## Calculated values of maximum atomic spin moment, distance to the site's neighbours and density of states near the Fermi level across point defects in crystals that contain iron

Below we give the maximum atomic spin moment, distance to the site's neighbours and density of states near the Fermi level for 10 point defects in crystals that contain iron, as calculated with PBEsol in the unnamed code.

```
crystal      crystal structure                      defect  max. spin moment of an atom (μB)  mean distance to neighbours (Å)  DOS within 0.4 eV of the Fermi level (states/eV per atom)
Fe2Co3Ni2Pt               Pmmm                    12.5% Mn                              3.02                           2.5702                                                      0.963
Fe3Co4Ni5                 Amm2  Cu-doped, cell of 24 atoms                              2.69                           2.4785                                                      0.859
FePdPb4                   I422                    12.5% Cu                              2.67                           2.9337                                                      0.722
Fe3Co5Pd2                 P3m1                    11.1% Al                              2.64                           2.5689                                                      1.234
FeCo4Ni4                I4/mmm  Pt-doped, cell of 27 atoms                              2.62                           2.5124                                                      1.102
Fe11Si5                  Pm-3m  Ni-doped, cell of 32 atoms                              2.61                           2.4121                                                      0.742
MnFe2Si                Heusler  Co-doped, cell of 32 atoms                              2.48                           2.3883                                                      0.796
FeCo5                    P-6m2                      20% Ni                              2.16                           2.4543                                                      1.123
Fe3Ge                 P6_3/mmc  Ni-doped, cell of 24 atoms                              2.15                           2.5277                                                      0.872
Fe2SiGe                  P-6m2  As-doped, cell of 36 atoms                              1.20                           2.3779                                                      0.816
```

With 3.02 μB, Fe2Co3Ni2Pt with 12.5% Mn reaches the largest maximum atomic spin moment of the set. As-doped Fe2SiGe marks the other end with 1.20 μB. The distance to the site's neighbours and the maximum atomic spin moment follow a common trend: where the distance to the site's neighbours is larger, the maximum atomic spin moment is usually larger too. The trend does not hold for Ni-doped Fe3Ge and Ni-doped Fe11Si5. Although the distance to the site's neighbours of Ni-doped Fe3Ge is larger (2.5277 Å against 2.4121 Å), its maximum atomic spin moment is smaller (2.15 μB against 2.61 μB). The 3 crystals that contain nickel have a mean maximum atomic spin moment of 2.78 μB, and the remaining ones a mean maximum atomic spin moment of 2.27 μB.